Values of band gaps for 7 crystals of space group P-4m2 that contain sulfur. They were calculated in Quantum ESPRESSO with PBE. Geometries were not relaxed here. They were taken from a relaxation with PBEsol. The mean atomic mass is given for reference. It follows directly from the formula.

```
crystal    mean atomic mass (u)  band gap (eV)
Pb2SeS                   131.36          0.375
CdZnS2                    60.48          1.510
Zn2SeS                    60.45          1.668
ZrTiS4                    44.56          0.244
Y2Fe2S3O3                 43.37          0.000
Y2Mn2S3O3                 43.19          0.000
Y2Ti2S3O3                 41.77          0.000
```

Crystals that contain oxygen number 3. On average their band gap is 0.000 eV. For the remaining crystals it is 0.949 eV. There is a tendency here. Crystals with a higher mean atomic mass usually have a larger band gap. Compare Pb2SeS with Zn2SeS. Pb2SeS has the higher mean atomic mass (131.36 u against 60.45 u), but its band gap is smaller (0.375 eV against 1.668 eV).